### Table of lattice parameter c, density of states near the Fermi level and minimum optical phonon frequency for crystals of space group P-6m2 that contain tellurium

I calculated the lattice parameter c, density of states near the Fermi level and minimum optical phonon frequency of 9 crystals of space group P-6m2 that contain tellurium with rVV10 in the unnamed code, and the table below lists the results.

```
crystal      c (Å)  DOS within 0.2 eV of the Fermi level (states/eV per atom)  min. optical phonon at Γ (cm⁻¹)
NbTeS       13.310                                                       1.22                             20.5
TaTeS       13.327                                                       1.16                             18.6
ZrNbTe2S2   13.591                                                       1.05                            -50.3
NbFeTe2Se2  12.935                                                       0.92                             14.2
TiWTe2S2    13.789                                                       0.69                             20.5
NbWTe4      14.117                                                       0.57                             21.2
TaWTe4      14.149                                                       0.54                             19.8
PtMoTe4     13.604                                                       0.49                             22.0
ZrSnTe2S2   12.814                                                       0.36                            -97.8
```

NbTeS has the highest density of states near the Fermi level in the table (1.22 states/eV per atom), and ZrSnTe2S2 has the lowest density of states near the Fermi level (0.36 states/eV per atom). I checked whether the lattice parameter c tracks the density of states near the Fermi level, and in this set it does not in any clear way. I split the table: the 4 crystals that contain niobium average 0.94 states/eV per atom in density of states near the Fermi level, the remaining ones 0.65 states/eV per atom. Negative values in this phonon table are imaginary frequencies. If a structure has one, I take it that the structure is not stable as it stands here.